Table of mean nearest-neighbour distance and density of states near the Fermi level for crystals of space group R3m

This section reports the mean nearest-neighbour distance and density of states near the Fermi level of 14 crystals of space group R3m. The values were calculated with the unnamed plane-wave code, using PBE.

\begin{tabular}{lrr}
\hline
crystal & mean nearest-neighbour distance (Å) & DOS within 0.2 eV of the Fermi level (states/eV per atom) \\
\hline
Cu2HN & 1.523 & 0.18 \\
Ag2HN & 1.660 & 0.20 \\
SrNb3C6 & 1.727 & 0.39 \\
VBiO3 & 2.014 & 0.58 \\
Mg2HgGeO4 & 2.086 & 0.18 \\
Mg2CuGeO4 & 2.138 & 0.43 \\
Si3Ge3Pb2C2 & 2.211 & 0.21 \\
TaVSiC & 2.226 & 0.91 \\
CoNiSi3Ge & 2.337 & 0.20 \\
Si3Ge5Sn2 & 2.475 & 0.06 \\
Si5Pb3 & 2.512 & 0.10 \\
HfTa2Nb2Si5 & 2.577 & 0.55 \\
SiSn3 & 2.694 & 0.08 \\
ZnSiBi2 & 2.716 & 0.27 \\
\hline
\end{tabular}

The densities of states near the Fermi level range from 0.06 states/eV per atom for Si3Ge5Sn2 to 0.91 states/eV per atom for TaVSiC. The mean nearest-neighbour distances and densities of states near the Fermi level in the table show no consistent connection.